Data on formation energy, volume per atom, maximum atomic spin moment and density for crystals of space group I4/mmm

Values of formation energy, volume per atom, maximum atomic spin moment and density are given for 8 crystals of space group I4/mmm. All were calculated with PBEsol in the unnamed code.

| crystal | formation energy (eV/atom) | volume per atom (Å³) | max. spin moment of an atom (μB) | density (g/cm³) |
|---|---|---|---|---|
| In2NiF4 | −1.5568 | 15.915 | 1.6 | 5.4 |
| ThCr2Si2 | −0.4630 | 16.787 | 2.0 | 7.8 |
| AlFe7 | −0.0898 | 11.058 | 2.3 | 7.8 |
| FeCoPt6 | −0.1156 | 14.193 | 3.2 | 18.8 |
| BaMn2Al2 | 0.2617 | 21.491 | 3.4 | 4.7 |
| HoIr2Sn2 | −0.3973 | 20.915 | 3.5 | 12.5 |
| HoOs2Ge2 | −0.3635 | 17.473 | 3.6 | 13.1 |
| BaMn2In2 | 0.1979 | 24.893 | 3.9 | 6.4 |

Crystals with a larger maximum atomic spin moment tend to have a larger volume per atom. The tendency does not hold in every case. Compare AlFe7 and In2NiF4: the former has the larger maximum atomic spin moment (2.3 μB against 1.6 μB), but its volume per atom is smaller (11.058 Å³ against 15.915 Å³). AlFe7 has the smallest volume per atom in the table, at 11.058 Å³. The largest volume per atom, 24.893 Å³, is found for BaMn2In2.